# Basal-plane Drude plasma energy and density of crystals of space group R-3m

The basal-plane Drude plasma energy and density given here for 6 crystals of space group R-3m are calculated values (PBE, VASP).

```
crystal  basal-plane Drude plasma energy (eV)  density (g/cm³)
In                                       9.80              6.8
CoPd                                     6.67             10.3
Al2PN                                    6.14              3.4
CoPtO2                                   5.25             11.3
TiNbAl2                                  4.21              4.7
HfTiGe2                                  2.27              8.2
```

Of the crystals in the table, CoPtO2 has the highest density (11.3 g/cm³) and Al2PN the lowest density (3.4 g/cm³). No clear relation between the basal-plane Drude plasma energy and the density is apparent in this table.